Table of lattice thermal conductivity at 300 K and volume per atom for crystals with the spinel structure

For 13 crystals with the spinel structure I computed lattice thermal conductivity at 300 K and volume per atom at the PET-OMAD-S level in UPET 0.3.1. The table gives the values. I derived the mean atomic mass from each formula. It is not a calculated result.

```
crystal  lattice thermal conductivity at 300 K (W/(m K))  volume per atom (Å³)  mean atomic mass (u)
K2MoO4                                               1.2                 17.27                  34.0
Li2MoO4                                              1.8                 10.56                  24.8
Na2MoO4                                              2.4                 13.48                  29.4
Al2HgS4                                              3.4                 19.31                  54.7
Al2CdS4                                              7.1                 19.22                  42.1
ZnAl2S4                                             12.3                 17.71                  35.4
ZnIn2O4                                             16.4                 12.71                  51.3
ZnGa2O4                                             20.6                 10.38                  38.4
ZnAl2O4                                             24.8                  9.48                  26.2
Mg2SnO4                                             26.2                 11.30                  33.0
Mg2TiO4                                             27.2                 10.51                  22.9
MgAl2O4                                             30.2                  9.53                  20.3
Mg2SiO4                                             30.3                  9.44                  20.1
```

The lattice thermal conductivity at 300 K and the volume per atom tend to move in opposite directions: a higher lattice thermal conductivity at 300 K usually comes with a smaller volume per atom. An exception is ZnAl2S4: its lattice thermal conductivity at 300 K (12.3 W/(m K)) is higher than that of Li2MoO4 (1.8 W/(m K)), yet its volume per atom (17.71 Å³) is larger than that of Li2MoO4 (10.56 Å³).

The mean lattice thermal conductivity at 300 K is 28.5 W/(m K) for the 4 crystals that contain magnesium and 10.0 W/(m K) for those that do not. I find the highest lattice thermal conductivity at 300 K for Mg2SiO4 (30.3 W/(m K)) and the lowest for K2MoO4 (1.2 W/(m K)). For the series Li2MoO4 1.8 W/(m K), Na2MoO4 2.4 W/(m K), K2MoO4 1.2 W/(m K), in which one element moves down its group, I find that the lattice thermal conductivity at 300 K goes up at some steps and down at others.